# Calculated distance to the site's neighbours, substitution energy and change in volume per atom for point defects in crystals that contain niobium

Each of the 10 point defects in crystals that contain niobium in the table was calculated with SevenNet-l3i5 in SevenNet, and the columns give the distance to the site's neighbours, substitution energy and change in volume per atom that came out.

| crystal | crystal structure | defect | mean distance to neighbours (Å) | substitution energy (eV) | change in volume (%) |
|---|---|---|---|---|---|
| HfNbCN | R3m | Bi-doped, cell of 28 atoms | 2.466 | 6.10 | 3.6 |
| NbSiC2 | P3m1 | In-doped, cell of 36 atoms | 2.199 | 1.53 | 1.1 |
| Nb5Si3 | P6_3/mcm | Sb-doped, cell of 32 atoms | 2.895 | 1.21 | 2.0 |
| TiNb4AlC2 | P-6m2 | Cd-doped, cell of 32 atoms | 3.026 | 1.07 | 0.8 |
| NbAl6Mo | P4/mmm | Sn-doped, cell of 32 atoms | 2.872 | 0.80 | 1.5 |
| LaNbO4 | I4_1/a | Ti-doped, cell of 24 atoms | 1.860 | 0.77 | -1.2 |
| Ta2Nb2C3 | R3m | V-doped, cell of 28 atoms | 2.056 | 0.31 | -0.7 |
| Nb2BiSbS4 | P-3m1 | Cl-doped, cell of 32 atoms | 2.559 | 0.20 | 0.9 |
| NbCo3 | P6_3/mmc | W-doped, cell of 24 atoms | 2.561 | 0.15 | -0.9 |
| Ti3NbAl2C2 | P3m1 | N-doped, cell of 32 atoms | 2.138 | -1.19 | -0.3 |

If you compare two crystals from the table, the one with the larger change in volume per atom usually also has the higher substitution energy. Compare N-doped Ti3NbAl2C2 with Ti-doped LaNbO4. Although N-doped Ti3NbAl2C2 has a larger change in volume per atom (-0.3 % versus -1.2 %), its substitution energy is lower (-1.19 eV versus 0.77 eV). The highest substitution energy belongs to Bi-doped HfNbCN (6.10 eV), the lowest substitution energy to N-doped Ti3NbAl2C2 (-1.19 eV).